I calculated the volume per atom and density of 11 crystals of space group P-3m1 that contain platinum with PBE, using VASP 6.6.1, and put the results in the table below. I didn't compute the mean atomic mass. It is simply worked out from the formula.

```
crystal   volume per atom (Å³)  mean atomic mass (u)  density (g/cm³)
Al3Pt2                   16.29                    94             9.61
PdPt2Se3                 18.68                   122            10.87
PdPt2Se6                 25.53                   108             7.01
K2PtO2                   21.39                    61             4.74
ZrPt2Cl3                 19.40                    98             8.38
Pt2Se3                   21.48                   125             9.70
PtGe5                    22.34                    93             6.92
PdPtSe4                  21.20                   103             8.06
PdPt3S8                  23.75                    79             5.52
NiPt5                    14.88                   172            19.23
YSc2Pt2                  22.10                   114             8.55
```

In general, the density and the mean atomic mass go up together here. Where the density is higher, the mean atomic mass tends to be higher too. It doesn't hold for every pair. For Al3Pt2 I get a density of 9.61 g/cm³ and a mean atomic mass of 94 u, for PdPt2Se6 a density of 7.01 g/cm³ and a mean atomic mass of 108 u, so Al3Pt2 has the higher density but its mean atomic mass is lower. The heavier atoms would make PdPt2Se6 denser than Al3Pt2, but the extra room reverses that: 25.53 Å³ per atom for PdPt2Se6, against 16.29 Å³ for Al3Pt2. I get the highest density for NiPt5, 19.23 g/cm³, and the lowest density for K2PtO2, 4.74 g/cm³.